# Ionisation energy, mean nearest-neighbour distance and minimum direct gap in a set of films with (100) faces that contain oxygen

The table below lists the ionisation energy, mean nearest-neighbour distance and minimum direct gap of 10 films with (100) faces that contain oxygen, all calculated with PBEsol in the unnamed code.

```
crystal	crystal structure	film	ionisation energy (eV)	mean nearest-neighbour distance (Å)	minimum direct gap (eV)
ScHfTaO6(100)	P4_2nm	9.6 Å	7.8	1.950	3.7
PbO2(100)	Pbcn	7.6 Å	7.8	2.113	0.6
SnSiO4(100)	P-42_1m	8.9 Å	7.6	1.793	1.9
ZrTiO4(100)	Pmn2_1	7.8 Å	7.4	1.849	3.9
HfTiO4(100)	–	12 Å, O at the surface	7.2	1.893	3.5
Zr3S2O4(100)	–	8 Å, S at the surface	6.6	2.123	1.8
LaTaO4(100)	I-4m2	10.0 Å	5.6	2.003	2.8
Y10S2O13(100)	–	11 Å, S at the surface	5.4	2.230	2.2
Ba2ZrO4(100)	I4/mmm	10.4 Å	3.8	2.221	2.9
LaZnPO(100)	P4/nmm	6.0 Å	3.8	2.308	0.9
```

LaZnPO(100) has the largest mean nearest-neighbour distance here, 2.308 Å, while SnSiO4(100) has the smallest mean nearest-neighbour distance, 1.793 Å. Crystals with a larger mean nearest-neighbour distance mostly have a lower ionisation energy. The tendency does not hold everywhere. Compare PbO2(100) and HfTiO4(100): the mean nearest-neighbour distance is 2.113 Å for PbO2(100) and 1.893 Å for HfTiO4(100), while the ionisation energy is 7.8 eV for PbO2(100) and 7.2 eV for HfTiO4(100), so the ionisation energy of PbO2(100) is higher. Y10S2O13(100) (2.230 Å) and Ba2ZrO4(100) (2.221 Å) match closely in mean nearest-neighbour distance. In ionisation energy they are clearly apart, with 5.4 eV and 3.8 eV.